On the change in volume per atom, gap between filled and empty levels and distance to the site's neighbours of tin-doped crystals

Below are change in volume per atom, gap between filled and empty levels and distance to the site's neighbours of 9 tin-doped crystals, all computed with GFN1-xTB using tblite 0.8.0.

| crystal | crystal structure | defect | change in volume (%) | gap between filled and empty levels (eV) | mean distance to neighbours (Å) |
|---|---|---|---|---|---|
| SiGe2 | C2/m | Sn-doped, cell of 24 atoms | 1.034 | 0.083 | 2.637 |
| BAs | zinc blende | Sn-doped, cell of 32 atoms | 1.041 | 0.000 | 2.194 |
| C | Ia-3 | Sn-doped, cell of 32 atoms | 7.408 | 2.051 | 1.938 |
| Si2Ge | Cm | Sn-doped, cell of 24 atoms | 1.533 | 0.183 | 2.622 |
| B3AsP2 | Imm2 | Sn-doped, cell of 30 atoms | 1.304 | 0.000 | 2.180 |
| Si5GeN8 | R-3m | Sn-doped, cell of 28 atoms | 1.557 | 1.902 | 2.097 |
| BP | wurtzite | Sn-doped, cell of 72 atoms | 2.685 | 0.000 | 2.434 |
| Ge | P6_3/mmc | Sn-doped, cell of 32 atoms | 0.760 | 0.019 | 2.648 |
| BN | zinc blende | Sn-doped, cell of 54 atoms | 5.646 | 0.000 | 2.007 |

With almost equal changes in volume per atom of 1.533 % and 1.557 %, Sn-doped Si2Ge and Sn-doped Si5GeN8 still differ clearly in gap between filled and empty levels: 0.183 eV against 1.902 eV. No clear link between the change in volume per atom and the gap between filled and empty levels appears here. Mean gap between filled and empty levels: 0.000 eV for the 4 crystals that contain boron, 0.848 eV for the others.